# Results for films with (100) faces: work function, mean nearest-neighbour distance, surface energy and density of states near the Fermi level

The work function, mean nearest-neighbour distance, surface energy and density of states near the Fermi level of 13 films with (100) faces are listed below. They were computed with VASP 6.6.1, using LDA.

| crystal | crystal structure | film | work function (eV) | mean nearest-neighbour distance (Å) | surface energy (J/m²) | DOS within 0.2 eV of the Fermi level (states/eV per atom) |
|---|---|---|---|---|---|---|
| YB4(100) | P4/mbm | 14.0 Å | 3.993 | 1.86 | 2.91 | 0.212 |
| Zr6CN5(100) | C2/m | 9.7 Å | 2.934 | 2.20 | 2.93 | 0.366 |
| PdSe2(100) | Pa-3 | 9.3 Å | 4.993 | 2.44 | 0.45 | 0.413 |
| TiNb2Al9(100) | C2/m | 20.4 Å | 4.480 | 2.66 | 1.92 | 0.440 |
| MgSn(100) | Pmmn | 8.9 Å | 4.082 | 2.92 | 0.70 | 0.456 |
| InPt2As(100) | Pmn2_1 | 5.5 Å | 4.983 | 2.51 | 1.37 | 0.501 |
| Sn(100) | I4_1/amd | 8.7 Å | 4.471 | 2.98 | 0.60 | 0.544 |
| TaAl2Ni(100) | I-4m2 | 9.4 Å | 4.455 | 2.53 | 2.09 | 0.725 |
| Ti3MoN2(100) | Imm2 | 6.2 Å | 3.962 | 1.98 | 2.29 | 0.771 |
| TiAl3(100) | I4/mmm | 5.7 Å | 4.553 | 2.68 | 2.05 | 0.845 |
| Ru5Si3(100) | Pbam | 7.8 Å | 4.741 | 2.39 | 2.89 | 0.862 |
| NiRu(100) | C2/m | 8.3 Å | 5.368 | 2.50 | 2.84 | 1.366 |
| CoRh(100) | Pmmn | 6.5 Å | 4.891 | 2.42 | 3.05 | 1.742 |

Crystals with a higher surface energy mostly have a smaller mean nearest-neighbour distance. There are exceptions. Compare TiAl3(100) with PdSe2(100). The surface energy is higher for TiAl3(100) (2.05 J/m²) than for PdSe2(100) (0.45 J/m²). Still, the mean nearest-neighbour distance of TiAl3(100) is larger, at 2.68 Å against 2.44 Å. The mean nearest-neighbour distance is largest for Sn(100), with 2.98 Å. It is smallest for YB4(100), with 1.86 Å. YB4(100) and Ru5Si3(100) have nearly the same surface energy, 2.91 J/m² and 2.89 J/m². Their mean nearest-neighbour distance differs clearly, 1.86 Å against 2.39 Å.